### Maximum shift of a host atom and outward shift of the neighbours across point defects in crystals that contain indium

The table below lists 8 point defects in crystals that contain indium with their maximum shift of a host atom and outward shift of the neighbours, all calculated with PBEsol in GPAW 26.7.0.

\begin{tabular}{lrrrr}
\hline
crystal & crystal structure & defect & max. shift of a host atom (Å) & mean outward shift of neighbours (Å) \\
\hline
NaInSe2 & R-3m & Na-on-In antisite, cell of 28 atoms & 0.184 & 0.18 \\
Al2In4SbAs5 & Cm & As vacancy (site 4 of 5), cell of 35 atoms & 0.491 & -0.25 \\
Ga5InAs6 & P31m & Ga vacancy (site 2 of 2), cell of 35 atoms & 0.328 & -0.31 \\
In3As2P & P3m1 & In vacancy (next to 3 As and 1 P), cell of 23 atoms & 0.341 & -0.33 \\
Ga2InAu2 & P6\_3/mmc & Au vacancy, cell of 29 atoms & 0.276 & -0.17 \\
AlGaInAs3 & P3m1 & Ga-on-Al antisite, cell of 24 atoms & 0.013 & 0.01 \\
GaInSeS & – & S vacancy, sheet, cell of 35 atoms & 0.295 & -0.25 \\
Al2InP3 & P3m1 & Al-on-P antisite (next to 1 Al and 3 In), cell of 24 atoms & 0.308 & 0.10 \\
\hline
\end{tabular}

For the outward shift of the neighbours, the two extremes are the Na-on-In antisite in NaInSe2, at 0.18 Å, and the In vacancy in In3As2P, at -0.33 Å. Crystals with a larger outward shift of the neighbours mostly have a smaller maximum shift of a host atom, although this is a tendency rather than a strict rule. Compare the Al-on-P antisite in Al2InP3 with the Au vacancy in Ga2InAu2. Although the outward shift of the neighbours of the Al-on-P antisite in Al2InP3 (0.10 Å) is larger than that of the Au vacancy in Ga2InAu2 (-0.17 Å), the maximum shift of a host atom of the Al-on-P antisite in Al2InP3 (0.308 Å) is larger than that of the Au vacancy in Ga2InAu2 (0.276 Å). The mean outward shift of the neighbours is -0.22 Å among the 4 crystals that contain arsenic and -0.04 Å among the rest.